### Calculated lattice parameter a and elastic constant C44 for crystals with the bcc structure

The table lists the lattice parameter a and elastic constant C44 of 7 crystals with the bcc structure, calculated with AM05 in SIESTA.

```
crystal   a (Å)  C44 (GPa)
Mo       3.1309     110.14
Sc       3.6345      36.73
Li       3.4288      12.97
Cr       2.8136     114.89
Na       4.1860       6.98
Ag       3.2403      74.28
Mg       3.5530      37.73
```

Where the lattice parameter a is larger, the elastic constant C44 is usually lower. Compare Sc with Li: the lattice parameter a is 3.6345 Å against 3.4288 Å, while the elastic constant C44 is 36.73 GPa against 12.97 GPa, so Sc has the higher elastic constant C44 despite the larger lattice parameter a. The elastic constant C44 ranges from 6.98 GPa for Na to 114.89 GPa for Cr.